# Crystals of four elements and their bulk modulus, Debye temperature, band gap and maximum zone-centre phonon frequency without LO shift

Below, 17 crystals of four elements are listed together with their bulk modulus, Debye temperature, band gap and maximum zone-centre phonon frequency without LO shift. All values were obtained from calculations with PBEsol in the unnamed plane-wave code.

| crystal | structure | bulk modulus (GPa) | elastic Debye temperature (K) | band gap (eV) | max. phonon at Γ, no LO shift (cm⁻¹) |
|---|---|---|---|---|---|
| Sc2GeSnO7 | Cm | 117.32 | 448.36 | 3.52 | 932.7 |
| AlB5As2P4 | Cm | 137.60 | 758.03 | 0.61 | 787.0 |
| Li2NbBiO6 | R-3 | 127.44 | 526.28 | 1.49 | 752.1 |
| TaW2CN2 | Cm | 392.62 | 606.76 | 0.00 | 684.3 |
| AlInB2P4 | Amm2 | 107.93 | 545.05 | 0.30 | 656.7 |
| CaGaAsO | P6_3mc | 67.46 | 362.93 | 1.62 | 617.6 |
| ZrHf2NbN4 | P4/mmm | 288.01 | 569.93 | 0.00 | 592.7 |
| Y2TaP3O | Immm | 119.12 | 360.91 | 0.00 | 578.4 |
| VCo2WSi2 | Pmc2_1 | 256.86 | 540.43 | 0.00 | 477.8 |
| AlGa2In3P6 | C222 | 75.36 | 357.13 | 1.15 | 415.2 |
| Li2CdSiTe4 | I-42m | 29.63 | 161.51 | 1.27 | 376.6 |
| GaIn4Sb2P3 | Imm2 | 57.17 | 253.09 | 0.00 | 306.5 |
| Zn3HgSeS3 | R3m | 70.20 | 263.46 | 0.98 | 301.4 |
| ZnCdSeS | Pmm2 | 63.26 | 244.13 | 0.91 | 269.0 |
| In2CuAsSe2 | I-4m2 | 60.10 | 229.28 | 0.00 | 218.5 |
| Sn6Te2Se3S | P3m1 | 53.30 | 245.37 | 0.00 | 194.7 |
| BaSrSbCl | P4/mmm | 31.05 | 199.82 | 0.00 | 133.4 |

A higher Debye temperature is in general accompanied by a higher bulk modulus. One departure is seen for AlB5As2P4, whose Debye temperature of 758.03 K is higher than the 569.93 K of ZrHf2NbN4, while its bulk modulus of 137.60 GPa is lower than the 288.01 GPa of ZrHf2NbN4.